I calculated the Debye temperature, volume per atom and elastic constant C44 of 14 crystals of space group R3m with PET-OMAD-S, using UPET 0.3.1, and put the results in the table below. The mean atomic mass in the table is taken from the formula and is not a calculation result.

| crystal | elastic Debye temperature (K) | volume per atom (Å³) | mean atomic mass (u) | C44 (GPa) |
|---|---|---|---|---|
| Zn2Hg2Te3Se | 165.5 | 29.83 | 124 | 14.17 |
| ZnHgTeS | 187.9 | 26.51 | 106 | 14.64 |
| BaSrPI | 188.8 | 36.02 | 96 | 16.56 |
| ZnSiBiAs | 218.2 | 25.59 | 94 | 15.47 |
| Cd2SeS | 191.6 | 26.39 | 84 | 12.82 |
| Al4InSb5 | 258.5 | 30.15 | 83 | 23.45 |
| Ge4SnTe2S3 | 212.9 | 22.90 | 76 | 23.74 |
| MgTe | 175.9 | 33.34 | 76 | 9.64 |
| MgCdSe2 | 191.4 | 27.16 | 74 | 11.75 |
| Ti2Ta3Si2C3 | 319.6 | 12.81 | 73 | 23.17 |
| Ga5As2P2N | 351.8 | 19.26 | 57 | 37.35 |
| Si4Ge4SnC | 349.0 | 20.09 | 53 | 34.84 |
| ZnCdO2 | 282.2 | 13.81 | 52 | 19.21 |
| YSc3Al3N7 | 853.7 | 10.35 | 29 | 133.88 |

In general, the Debye temperature and the elastic constant C44 go up together here. Where the Debye temperature is higher, the elastic constant C44 tends to be higher too. One case that doesn't fit is ZnCdO2 compared with Ge4SnTe2S3. The Debye temperature of ZnCdO2 is 282.2 K and that of Ge4SnTe2S3 is 212.9 K, but the elastic constant C44 of ZnCdO2 (19.21 GPa) is lower than the 23.74 GPa of Ge4SnTe2S3. The elastic constant C44 ranges from 9.64 GPa for MgTe up to 133.88 GPa for YSc3Al3N7.